# A table of bulk modulus and Debye temperature for crystals of four elements

The table below lists the bulk modulus and Debye temperature of 17 crystals of four elements, all calculated with PET-OMat-S in UPET 0.3.1.

| crystal | structure | bulk modulus (GPa) | elastic Debye temperature (K) |
|---|---|---|---|
| Zr6HfVN8 | P2/m | 237.48 | 590.9 |
| NbW2Si5Ge | Cm | 190.62 | 549.9 |
| HfTiNb2N4 | P2/m | 278.03 | 542.4 |
| Al4NiRhRu2 | Pmm2 | 184.06 | 533.9 |
| NbV5CoRh | Pmm2 | 202.94 | 475.0 |
| TaCo3Ni3Mo | Pm | 229.30 | 455.8 |
| LuFeNiO4 | R3m | 150.79 | 406.8 |
| Fe2Ni4PdPt | Pmm2 | 128.68 | 399.4 |
| ZrTiSiN | R3m | 153.97 | 389.1 |
| MnFeNiPt | P4mm | 178.52 | 359.7 |
| TiNb5Co8Ag2 | P2/m | 174.40 | 336.4 |
| SrCaAsCl | Pmmm | 35.75 | 286.4 |
| Al2In3Sb2As3 | R3m | 46.85 | 242.2 |
| LaAlAu3Si | P2/m | 98.31 | 230.4 |
| InCuTeS | Cc | 51.99 | 223.5 |
| CoNiPtSi3 | R3m | 148.15 | 208.1 |
| GaAuAsP | Pmm2 | 68.06 | 179.8 |

Looking down the column, Zr6HfVN8 has the highest Debye temperature in the table (590.9 K), while GaAuAsP has the lowest (179.8 K). As a general pattern, the bulk modulus tends to be higher where the Debye temperature is higher. Some crystals may not follow it. Looking closely, SrCaAsCl and CoNiPtSi3 do not fit the pattern. The Debye temperature is 286.4 K for SrCaAsCl and 208.1 K for CoNiPtSi3, while the bulk modulus is 35.75 GPa for SrCaAsCl and 148.15 GPa for CoNiPtSi3, so the bulk modulus of SrCaAsCl is lower. Keep in mind that these calculations say nothing about whether every crystal here can actually be made. Some are known only on paper.